All values of effective hole mass, formation energy and birefringence in the table refer to 8 crystals that contain oxygen and were computed with VASP at the PBE level.

```
crystal,structure,hole mass (mₑ),formation energy (eV/atom),"birefringence, extraordinary less ordinary index"
Li7AgO4,P-43m,1.85,-1.535,0.00
ZrSO,half-Heusler,0.56,-1.838,0.00
BiVO4,I4_1/amd,0.89,-2.001,0.36
LaTi2TaO8,I-4m2,1.36,-2.987,0.21
ZrHf2SnO8,I-42m,1.59,-2.992,-0.11
Hf2TiSiO8,I-4m2,4.79,-3.205,0.15
YScAl2O6,R32,0.94,-3.230,-0.06
HfTiO4,I4_1md,2.37,-3.274,0.18
```

The data do not reveal a clear dependence of the birefringence on the formation energy. Although LaTi2TaO8 and ZrHf2SnO8 have nearly the same formation energy (-2.987 eV/atom and -2.992 eV/atom), their birefringences differ clearly, at 0.21 and -0.11.